### Point defects in crystals that contain tantalum: calculated outward shift of the neighbours and density of states near the Fermi level

This table gives outward shift of the neighbours and density of states near the Fermi level for 12 point defects in crystals that contain tantalum. The values are not measured. They were calculated with PBEsol, using VASP 6.6.1.

```
crystal      crystal structure                                                       defect  mean outward shift of neighbours (Å)  DOS within 0.4 eV of the Fermi level (states/eV per atom)
TaNb2Al12Mo               Pmmm                          Mo-on-Nb antisite, cell of 32 atoms                                −0.010                                                        0.3
Ta2Nb3CN4                   Cm           Nb vacancy (next to 3 C and 3 N), cell of 29 atoms                                 0.132                                                        0.3
TiTa3C4                   Cmmm                                 Ti vacancy, cell of 31 atoms                                 0.056                                                        0.3
Hf2TaNbC4                 P2/m    C vacancy (next to 3 Hf, 1 Nb and 2 Ta), cell of 31 atoms                                 0.084                                                        0.3
TaIr3               Cu3Au type                                 Ta vacancy, cell of 31 atoms                                −0.018                                                        0.6
HfTaSi2                   R-3m                                 Hf vacancy, cell of 27 atoms                                −0.442                                                        0.5
Ta3Nb                    Fm-3m  Nb-on-Ta antisite (next to 4 Nb and 4 Ta), cell of 32 atoms                                −0.011                                                        1.3
Ta6O                      C2/m                                  O vacancy, cell of 27 atoms                                −0.069                                                        0.8
TaNbN2                   P-3m1                                 Nb vacancy, cell of 31 atoms                                 0.041                                                        0.3
HfTaC2                    R-3m                   C vacancy (next to 6 Hf), cell of 31 atoms                                 0.055                                                        0.3
TaCrO4                    Cmmm          O vacancy (next to 2 Cr and 1 Ta), cell of 23 atoms                                 0.136                                                        0.2
TiTaNbC3                    Pm                    C vacancy (site 3 of 6), cell of 23 atoms                                 0.065                                                        0.3
```

The outward shift of the neighbours is largest for the O vacancy in TaCrO4, at 0.136 Å, and smallest for the Hf vacancy in HfTaSi2, at −0.442 Å. When the crystals are compared by density of states near the Fermi level, those with a higher density of states near the Fermi level mostly have a smaller outward shift of the neighbours. The Nb-on-Ta antisite in Ta3Nb and the Hf vacancy in HfTaSi2 do not follow this tendency. The Nb-on-Ta antisite in Ta3Nb has the higher density of states near the Fermi level (1.3 states/eV per atom against 0.5 states/eV per atom), but its outward shift of the neighbours is larger (−0.011 Å against −0.442 Å). Split the table in two groups. The 3 crystals that contain hafnium have a mean outward shift of the neighbours of −0.101 Å, and all others have a mean of 0.036 Å.